Calculations with PET-OMat-S in UPET give the mean nearest-neighbour distance and surface energy for each of the 11 films that contain carbon in the table.

| crystal | crystal structure | film | mean nearest-neighbour distance (Å) | surface energy (J/m²) |
|---|---|---|---|---|
| GeSn2C(10-10) | P6_3mc | 13.5 Å | 2.339 | 0.38 |
| CaC2(001) | I4/mmm | 9.5 Å | 1.686 | 0.65 |
| HfNbCN(110) | P4/mmm | 9.0 Å | 2.168 | 1.15 |
| Si2CN4(100) | Aea2 | 11.1 Å | 1.488 | 1.21 |
| NbC(001) | rock salt | 4.5 Å | 2.154 | 1.36 |
| TiSiC2(10-10) | P6_3mc | 11.1 Å | 1.892 | 1.51 |
| Ti4CN(100) | I-4m2 | 8.3 Å | 2.056 | 1.78 |
| NbCrAlC(11-20) | P-6m2 | 4.5 Å | 2.166 | 2.36 |
| Ta2AlC(10-10) | P6_3/mmc | 10.6 Å | 2.306 | 2.84 |
| ScTaC2(11-20) | R-3m | 9.6 Å | 2.137 | 2.86 |
| TaNb2C3(10-10) | P-3m1 | 5.4 Å | 2.073 | 2.91 |

The highest surface energy belongs to TaNb2C3(10-10), at 2.91 J/m². The lowest surface energy belongs to GeSn2C(10-10), at 0.38 J/m². Sorting the crystals by mean nearest-neighbour distance leaves the surface energy without any clear order, so the two appear unrelated in this set. The mean nearest-neighbour distance of GeSn2C(10-10) (2.339 Å) is close to that of Ta2AlC(10-10) (2.306 Å). Their surface energy, however, differs clearly, at 0.38 J/m² against 2.84 J/m².